Point defects in crystals that contain titanium: defect formation energy and maximum shift of a host atom

Listed here are 17 point defects in crystals that contain titanium together with their defect formation energy and maximum shift of a host atom. The calculations used r2SCAN+D3(BJ) as implemented in the unnamed plane-wave code.

| crystal | crystal structure | defect | defect formation energy (eV) | max. shift of a host atom (Å) |
|---|---|---|---|---|
| TiSnS4 | P-3m1 | S vacancy (next to 3 Sn), cell of 23 atoms | 2.0 | 1.165 |
| TiNb2PtS8 | P3m1 | S interstitial, cell of 37 atoms | 1.5 | 0.530 |
| Ti3GeO8 | C2/m | Ge vacancy, cell of 47 atoms | 11.7 | 0.227 |
| Ti2SeS3 | P3m1 | S vacancy (site 3 of 3), cell of 23 atoms | 3.2 | 0.211 |
| TiS3 | P2_1/m | Ti vacancy, cell of 31 atoms | 7.6 | 0.211 |
| Ti3Ga | P6_3/mmc | Ti vacancy, cell of 23 atoms | 2.2 | 0.180 |
| TiSe2 | P6_3mc | Cu interstitial, cell of 25 atoms | 0.1 | 0.147 |
| TiSnSeS3 | P3m1 | Ti-on-Sn antisite (next to 6 S), cell of 36 atoms | -2.4 | 0.130 |
| Zr3TiTe7Se | P3m1 | Se-on-Te antisite (site 7 of 7), cell of 36 atoms | -0.4 | 0.118 |
| ZrTiH2 | Pmmm | Ti vacancy, cell of 31 atoms | 3.0 | 0.113 |
| Ti3Al8W | Amm2 | Al-on-Ti antisite (site 3 of 3), cell of 36 atoms | 1.6 | 0.092 |
| Ti8C5 | R-3m | N interstitial, cell of 27 atoms | -4.2 | 0.092 |
| TiNbS4 | P-6m2 | Ti-on-Nb antisite, cell of 24 atoms | -0.3 | 0.076 |
| TiTaAl2 | P4/mmm | Al vacancy, cell of 31 atoms | 3.3 | 0.052 |
| Zr2TiSe4S2 | P3m1 | Se vacancy (site 2 of 4), cell of 35 atoms | 3.8 | 0.043 |
| TiNbAl2Ru4 | R-3m | Al vacancy, cell of 31 atoms | 5.7 | 0.038 |
| ZrTiSe2S2 | P3m1 | S-on-Se antisite (next to 3 Ti), cell of 24 atoms | -0.3 | 0.034 |

Of all entries, the S vacancy in TiSnS4 has the largest maximum shift of a host atom (1.165 Å) and the S-on-Se antisite in ZrTiSe2S2 the smallest (0.034 Å). Defect formation energy does not follow maximum shift of a host atom in any clear way here. All defects are neutral. Their energies refer to atoms exchanged with the pure elements.